Distance to the site's neighbours and change in volume per atom across aluminium-doped crystals that contain cadmium

This entry records distance to the site's neighbours and change in volume per atom for 11 aluminium-doped crystals that contain cadmium. None of the values are measured: each comes from a PBE calculation in VASP.

| crystal | crystal structure | defect | mean distance to neighbours (Å) | change in volume (%) |
|---|---|---|---|---|
| CdSiH6 | R-3 | Al-doped, cell of 32 atoms | 1.747 | −0.1 |
| CdS | wurtzite | Al-doped, −0.8% biaxial strain in the (0001) plane, cell of 36 atoms | 2.313 | −0.1 |
| MgCdTe2 | R3m | Al-doped, cell of 28 atoms | 2.706 | −0.2 |
| CdTe | wurtzite | Al-doped, cell of 36 atoms | 2.708 | 0.0 |
| Ga2CdSe4 | I-4 | Al-doped, cell of 35 atoms | 2.459 | 0.1 |
| HgCdTe2 | R3m | Al-doped, cell of 28 atoms | 2.686 | −0.6 |
| MgZnCdO3 | P3m1 | Al-doped, cell of 24 atoms | 2.005 | −0.3 |
| Cd3HgSeS3 | P3m1 | Al-doped, cell of 32 atoms | 2.334 | −0.4 |
| MgCd | Pmma | Al-doped, cell of 32 atoms | 3.094 | −0.6 |
| Cr2CdS4 | spinel | Al-doped, cell of 28 atoms | 2.322 | −2.2 |
| Mg2CdAsP | P3m1 | Al-doped, cell of 30 atoms | 2.486 | −0.4 |

As far as this table goes, knowing the change in volume per atom of a crystal tells one little about its distance to the site's neighbours. The 3 crystals that contain sulfur have a mean change in volume per atom of −0.9 %, against −0.3 % for the others. For change in volume per atom, the extremes are Al-doped Ga2CdSe4 at 0.1 % and Al-doped Cr2CdS4 at −2.2 %, the former being the largest and the latter the smallest in the set.